# Computed lattice parameter a and formation energy of selected crystals of space group P-62m that contain germanium

For 7 crystals of space group P-62m that contain germanium, the table reports the lattice parameter a and formation energy, computed at the PBE level in VASP. Unlike the other columns, the mean atomic mass is obtained from the formula alone.

```
crystal       a (Å)  formation energy (eV/atom)  mean atomic mass (u)
Dy2Zn3Co3Ge3   7.12                       -0.36                  83.3
Ti3Mo3SiGe2    7.03                       -0.51                  67.2
SiGe5          6.96                        0.02                  65.2
Dy2Ni6Ge3      6.93                       -0.51                  81.4
SrLi2HfGe2     6.92                       -0.47                  70.9
Zr3Co3Si2Ge    6.36                       -0.74                  64.4
Ti3Ni3SiGe2    6.24                       -0.71                  54.8
```

Within the table, the lattice parameter a is largest for Dy2Zn3Co3Ge3, at 7.12 Å, and smallest for Ti3Ni3SiGe2, at 6.24 Å. The mean atomic mass and the lattice parameter a broadly increase together: where the mean atomic mass is higher, the lattice parameter a is usually larger. The tendency does not hold for Dy2Ni6Ge3 and Ti3Mo3SiGe2. Although the mean atomic mass of Dy2Ni6Ge3 is higher (81.4 u compared with 67.2 u), its lattice parameter a, 6.93 Å, is smaller than that of Ti3Mo3SiGe2, 7.03 Å. For the 4 crystals that contain silicon, the lattice parameter a averages 6.65 Å. The other crystals average 6.99 Å. The data set includes crystals that exist only on paper. Whether each of them can be made is not something these calculations reveal.